## Calculated gap between filled and empty levels and maximum shift of a host atom for tellurium interstitials

We take 16 tellurium interstitials and compare their gap between filled and empty levels and maximum shift of a host atom, calculated with PBEsol using VASP.

| crystal | crystal structure | defect | gap between filled and empty levels (eV) | max. shift of a host atom (Å) |
|---|---|---|---|---|
| ZnCdTe2 | I-42d | Te interstitial, cell of 33 atoms | 0.836 | 1.37 |
| ZnTe | wurtzite | Te interstitial, cell of 37 atoms | 0.876 | 1.49 |
| Zn2BeHgTe4 | Pm | Te interstitial, cell of 33 atoms | 0.806 | 1.47 |
| ZnHg2Te2Se | Imm2 | Te interstitial, cell of 31 atoms | 0.000 | 2.89 |
| MgCdTe2 | P-4m2 | Te interstitial, cell of 33 atoms | 1.268 | 1.43 |
| Sn3Te2Se | P-3m1 | Te interstitial, cell of 25 atoms | 0.000 | 0.81 |
| CdHg2Te2Se | P3m1 | Te interstitial, cell of 25 atoms | 0.338 | 1.38 |
| KLiTe | P4/nmm | Te interstitial, +1.5% biaxial strain in the (001) plane, cell of 25 atoms | 1.535 | 1.13 |
| Y2TeO6 | R-3 | Te interstitial, cell of 37 atoms | 1.399 | 0.34 |
| Cd6TeSe2S3 | Cm | Te interstitial, cell of 37 atoms | 0.421 | 1.62 |
| Te | P3_121 | Te interstitial, cell of 28 atoms | 0.000 | 1.02 |
| TeSe5 | C2 | Te interstitial, cell of 37 atoms | 0.152 | 1.77 |
| Ba2ZrTe2S2 | I4/mmm | Te interstitial, cell of 36 atoms | 0.068 | 1.35 |
| Hf2Sn2TeS7 | Cm | Te interstitial, cell of 25 atoms | 0.000 | 0.20 |
| ReTeS | F-43m | Te interstitial, cell of 25 atoms | 0.048 | 1.33 |
| PtTe2 | Pa-3 | Te interstitial, cell of 25 atoms | 0.000 | 2.15 |

Looking at maximum shift of a host atom, the range runs from 0.20 Å for the Te interstitial in Hf2Sn2TeS7 up to 2.89 Å for the Te interstitial in ZnHg2Te2Se. Plot gap between filled and empty levels against maximum shift of a host atom for this set and you get a scatter without an obvious trend. The Te interstitial in ZnCdTe2 and the Te interstitial in Ba2ZrTe2S2 have nearly the same maximum shift of a host atom, 1.37 Å and 1.35 Å, but clearly different gaps between filled and empty levels, 0.836 eV and 0.068 eV. The mean maximum shift of a host atom is 1.91 Å for the 3 crystals that contain mercury and 1.23 Å for all the others.